The formation energy, effective electron mass, mean nearest-neighbour distance and density of crystals that contain indium

The following table lists 12 crystals that contain indium together with their formation energy, effective electron mass, mean nearest-neighbour distance and density, values that were obtained from vdW-DF-cx calculations carried out in SIESTA.

```
crystal       structure  formation energy (eV/atom)  electron mass (mₑ)  mean nearest-neighbour distance (Å)  density (g/cm³)
Na10In2Se3S5         P1                      -1.159                 0.3                                 2.68             2.87
Na5InSe4         P2_1/m                      -1.061                 0.2                                 2.78             3.40
Sc4AlInN6            Cm                      -1.799                 0.4                                 2.19             5.05
GaIn3Se3S          P3m1                      -0.555                 0.1                                 2.60             5.16
Sc2AlInN4        P4/mmm                      -1.478                 0.3                                 2.12             5.36
ScAlGaInO6           R3                      -2.644                 0.3                                 1.97             5.41
MgIn2GeN4           I-4                      -0.472                 0.1                                 2.00             5.68
AlInO3              R32                      -2.365                 0.2                                 1.99             5.82
ScGa2InO6            R3                      -2.356                 0.3                                 1.99             5.88
ScAlIn2N4          Cmmm                      -0.853                 0.1                                 2.20             6.45
GaInO3             C2/m                      -1.736                 0.2                                 1.99             6.52
YScIn2N4            R3m                      -1.132                 0.4                                 2.32             6.76
```

The highest formation energy in the table is found for MgIn2GeN4, namely -0.472 eV/atom, and the lowest for ScAlGaInO6, namely -2.644 eV/atom. As a rough tendency, rather than a strict rule, the mean nearest-neighbour distance is larger for those crystals whose formation energy is higher. The comparison between MgIn2GeN4 and Na10In2Se3S5 does not fit this picture. The formation energy of MgIn2GeN4 is -0.472 eV/atom, higher than the -1.159 eV/atom of Na10In2Se3S5, but the mean nearest-neighbour distance of MgIn2GeN4 is smaller, at 2.00 Å compared with 2.68 Å. The mean formation energy is -2.275 eV/atom among the 4 crystals that contain oxygen and -1.064 eV/atom among those that do not.